Calculations with r2SCAN, performed in VASP, provide the formation energy, band gap, density and volume per atom of 8 crystals of space group Pm-3m that contain bismuth, which are shown in the table.

```json
[
  {"crystal": "Li12BiSb3", "formation energy (eV/atom)": -0.73, "band gap (eV)": 0.9, "density (g/cm³)": 3.84, "volume per atom (Å³)": 17.758},
  {"crystal": "Li12Bi3Sb", "formation energy (eV/atom)": -0.67, "band gap (eV)": 0.8, "density (g/cm³)": 4.72, "volume per atom (Å³)": 18.303},
  {"crystal": "Si3Bi5", "formation energy (eV/atom)": 0.50, "band gap (eV)": 0.0, "density (g/cm³)": 8.43, "volume per atom (Å³)": 27.819},
  {"crystal": "Ca3BiCl3", "formation energy (eV/atom)": -2.06, "band gap (eV)": 2.2, "density (g/cm³)": 3.34, "volume per atom (Å³)": 30.920},
  {"crystal": "GaBi3Br3", "formation energy (eV/atom)": -0.23, "band gap (eV)": 0.0, "density (g/cm³)": 6.85, "volume per atom (Å³)": 32.423},
  {"crystal": "SiBi7", "formation energy (eV/atom)": 0.26, "band gap (eV)": 0.0, "density (g/cm³)": 9.52, "volume per atom (Å³)": 32.507},
  {"crystal": "La4BiSb3", "formation energy (eV/atom)": -1.48, "band gap (eV)": 0.0, "density (g/cm³)": 6.58, "volume per atom (Å³)": 35.663},
  {"crystal": "Sr3BiAs", "formation energy (eV/atom)": -1.08, "band gap (eV)": 0.2, "density (g/cm³)": 4.52, "volume per atom (Å³)": 40.154}
]
```

In general, the band gap is smaller where the density is higher, with some exceptions. The comparison of Li12Bi3Sb with Sr3BiAs runs against this pattern. Although Li12Bi3Sb has a higher density (4.72 g/cm³ versus 4.52 g/cm³), its band gap of 0.8 eV is larger than that of Sr3BiAs (0.2 eV).